# Calculated mean nearest-neighbour distance, density and effective hole mass for crystals of space group P6_3mc

The table lists mean nearest-neighbour distance, density and effective hole mass for 16 crystals of space group P6_3mc, calculated with PBEsol in VASP.

| crystal | mean nearest-neighbour distance (Å) | density (g/cm³) | hole mass (mₑ) |
|---|---|---|---|
| NaLi2Sb | 2.853 | 2.920 | 0.4 |
| Li2SeS | 2.455 | 3.004 | 0.7 |
| SiC | 1.886 | 3.216 | 0.6 |
| Al2BN3 | 1.720 | 3.286 | 0.8 |
| TiSi2C3 | 1.911 | 3.472 | 0.8 |
| KZnSb | 2.889 | 3.640 | 0.1 |
| MgTe | 2.788 | 3.776 | 0.4 |
| CdS | 2.525 | 4.835 | 0.3 |
| Ga3As2P | 2.401 | 4.958 | 0.1 |
| MgPbSe2 | 2.660 | 5.120 | 0.5 |
| ZnPbS2 | 2.445 | 5.472 | 0.6 |
| Zn2CdTe3 | 2.660 | 5.782 | 0.2 |
| CdTe | 2.811 | 5.822 | 0.2 |
| GeC | 1.974 | 5.920 | 0.4 |
| HfSi2C3 | 1.933 | 6.226 | 0.5 |
| Si2PbC3 | 1.927 | 6.532 | 0.5 |

Crystals with a larger mean nearest-neighbour distance mostly have a smaller effective hole mass. Against this tendency, NaLi2Sb has a larger mean nearest-neighbour distance than Ga3As2P (2.853 Å against 2.401 Å) and still a larger effective hole mass (0.4 mₑ against 0.1 mₑ). KZnSb has the largest mean nearest-neighbour distance in the table, 2.889 Å. The smallest mean nearest-neighbour distance, 1.720 Å, belongs to Al2BN3.